Crystals of three elements: shear modulus, band gap and longitudinal speed of sound

This table contains 8 crystals of three elements. Their shear modulus, band gap and longitudinal speed of sound were not taken from experiment but calculated with r2SCAN in GPAW 26.7.0. The column for the mean atomic mass is derived from the chemical formula of each crystal.

| crystal | shear modulus (GPa) | band gap (eV) | longitudinal speed of sound (km/s) | mean atomic mass (u) |
|---|---|---|---|---|
| ZnCdTe2 (I-42d) | 19.36 | 1.5 | 3.52 | 108 |
| Rh3Pb2Te2 (R-3m) | 39.26 | 0.0 | 3.54 | 140 |
| CaSn3Se4 (Pm-3m) | 30.14 | 0.0 | 4.13 | 89 |
| BaTiSe3 (cubic perovskite) | 30.37 | 0.0 | 4.46 | 84 |
| GeSnS2 (P4/mmm) | 35.98 | 0.0 | 4.81 | 64 |
| KLiS (P6_3/mmc) | 21.81 | 3.4 | 5.55 | 26 |
| AlIn2P3 (I-4m2) | 39.20 | 1.8 | 5.62 | 58 |
| ScMnS2 (P4/mmm) | 48.28 | 0.0 | 6.43 | 41 |

In general, a higher longitudinal speed of sound goes with a lower mean atomic mass in this table, although the relation does not hold for every pair. An exception to this tendency is Rh3Pb2Te2: its longitudinal speed of sound is higher than that of ZnCdTe2 (3.54 km/s against 3.52 km/s), yet its mean atomic mass is higher (140 u against 108 u).